Results for crystals that contain nitrogen: density of states near the Fermi level and maximum atomic spin moment

The table below lists the density of states near the Fermi level and maximum atomic spin moment of 6 crystals that contain nitrogen, as they were calculated with PBEsol in CP2K 2026.2.

| crystal | structure | DOS within 0.2 eV of the Fermi level (states/eV per atom) | max. spin moment of an atom (μB) |
|---|---|---|---|
| TiN | WC type | 0.7 | 0.465 |
| HfTiCr2N2 | Pm | 0.6 | 1.270 |
| VAlAsN | P3m1 | 0.5 | 2.348 |
| CrMo2CN2 | Imm2 | 0.5 | 2.525 |
| TiNbCrN3 | P3m1 | 0.4 | 2.529 |
| CrW2CN2 | Imm2 | 0.4 | 2.648 |

For the 3 crystals that contain titanium, the mean density of states near the Fermi level was 0.6 states/eV per atom. For the rest of the table it was 0.5 states/eV per atom. In most cases, a crystal with a higher density of states near the Fermi level than another had a smaller maximum atomic spin moment.